## Elastic constant C33, elastic constant C12 and Young's modulus of crystals of two elements

The table lists the elastic constant C33, elastic constant C12 and Young's modulus of 16 crystals of two elements. We calculate all values with r2SCAN in the unnamed code.

```
crystal          C33 (GPa)  C12 (GPa)  Young's modulus (GPa)
Nb2Mo3 (R-3m)       302.77        163                  235.6
CaCu5 (P6/mmm)      197.49         72                  117.9
WSi2 (I4/mmm)       584.75        115                  483.6
NbAs (WC type)      352.80         98                  258.9
NiO (P4_2/mmc)      495.25         95                  172.1
GeO2 (P3_221)       111.35         24                   66.8
Ru2Ge3 (I4/mmm)     276.21        147                  185.9
Mg3As2 (P-3m1)      101.84         50                   68.7
ReW3 (P4_2/mmc)     611.34        192                  367.3
WN (NiAs type)      499.16        255                  325.6
Mo2N (P-31m)        405.01        170                  334.0
SrO (NiAs type)     238.55         68                  124.0
La2Sb (I4/mmm)      111.40         33                   80.8
FeSi2 (P4/mmm)      499.69         85                  351.9
ZrPt8 (I4/mmm)      334.56        168                  230.1
TaAl3 (I4/mmm)      301.99        103                  273.7
```

WSi2 has the highest Young's modulus in the table (483.6 GPa), and GeO2 has the lowest Young's modulus (66.8 GPa). Most crystals follow one pattern here: the higher the Young's modulus, the higher the elastic constant C33. The trend breaks for TaAl3 and NiO. Although the Young's modulus of TaAl3 is higher (273.7 GPa, compared with 172.1 GPa for NiO), the elastic constant C33 of TaAl3 is lower (301.99 GPa, compared with 495.25 GPa). The mean Young's modulus is 392.2 GPa for the 3 crystals that contain tungsten, compared with 192.3 GPa for the rest of the table.